For 10 crystals of space group Immm, the mean nearest-neighbour distance, density and band gap were calculated with LDA, using VASP. The results are collected in the table that follows. No calculation was needed for the mean atomic mass, which is fixed by the composition of each crystal.

```
crystal    mean atomic mass (u)  mean nearest-neighbour distance (Å)  density (g/cm³)  band gap (eV)
NiRu2                      86.9                                2.567           11.849            0.0
Co3Cu2                     60.8                                2.412            9.738            0.0
Ru2MoB4                    48.8                                1.985            8.986            0.0
ZrMo4N5                    54.5                                2.115            8.889            0.0
Bi4Te3S3                  131.5                                2.895            7.965            0.0
HfTiGe2O8                  41.6                                1.912            6.777            1.5
Sc2InN3                    41.1                                2.206            6.001            1.0
Rb2PdTe2                  106.5                                3.005            5.413            0.5
Sc2GaN3                    33.6                                2.151            5.361            0.7
Sc2AlN3                    26.5                                2.111            4.362            0.3
```

Where the density is higher, the band gap is generally smaller. The trend fails for HfTiGe2O8 against Sc2AlN3: HfTiGe2O8 leads in density (6.777 g/cm³ against 4.362 g/cm³), but its band gap is larger (1.5 eV against 0.3 eV).